### Table: band gap, work function and mean nearest-neighbour distance of films that contain zinc

The table lists band gap, work function and mean nearest-neighbour distance for 16 films that contain zinc. All values were calculated with PBEsol in VASP.

```
crystal	crystal structure	film	band gap (eV)	work function (eV)	mean nearest-neighbour distance (Å)
Mg2Zn(001)	C2/m	14.2 Å	0.00	3.5	2.749
Sr3CaZn2P3Br3(110)	–	9 Å, Zn at the surface	0.00	4.1	2.925
Hf2ZnRe(110)	Heusler	4.6 Å	0.00	4.1	2.657
ZnIn2(101)	I4/mcm	4.2 Å	0.00	4.1	2.769
Zn2GaNi4Pb(110)	–	8 Å, Pb at the surface	0.00	4.2	2.439
ZnNiSn2(10-10)	–	7 Å, Sn at the surface	0.00	4.2	2.519
ZnAlPd(110)	half-Heusler	4.1 Å	0.00	4.3	2.477
ZnCo(11-20)	WC type	5.1 Å	0.00	4.4	2.360
ZnNiGeSn(10-10)	–	7 Å, Ge at the surface	0.00	4.5	2.448
ZnSiN2(11-20)	R-3m	4.2 Å	0.00	4.5	1.924
ZnIr2B2(101)	I4/mmm	8.6 Å	0.00	4.7	2.181
ZnAg3(111)	–	9 Å, Ag at the surface	0.00	4.7	2.805
ZnNiS4(010)	P2_1/c	5.7 Å	0.00	5.1	2.176
ZnCuTe2(11-20)	P3m1	4.1 Å	0.00	5.3	2.465
Zn2NiO3(110)	–	9 Å, Ni at the surface	0.00	5.5	2.014
MgZn2CdO4(010)	Amm2	3.9 Å	0.00	5.7	1.945
```

Sr3CaZn2P3Br3(110) has the largest mean nearest-neighbour distance, at 2.925 Å. ZnSiN2(11-20) has the smallest, at 1.924 Å. Crystals with a larger work function mostly have a smaller mean nearest-neighbour distance. The tendency does not hold for ZnAg3(111) and Zn2GaNi4Pb(110). The work function is 4.7 eV for ZnAg3(111) and 4.2 eV for Zn2GaNi4Pb(110). The mean nearest-neighbour distance is 2.805 Å for ZnAg3(111) and 2.439 Å for Zn2GaNi4Pb(110), so larger for ZnAg3(111).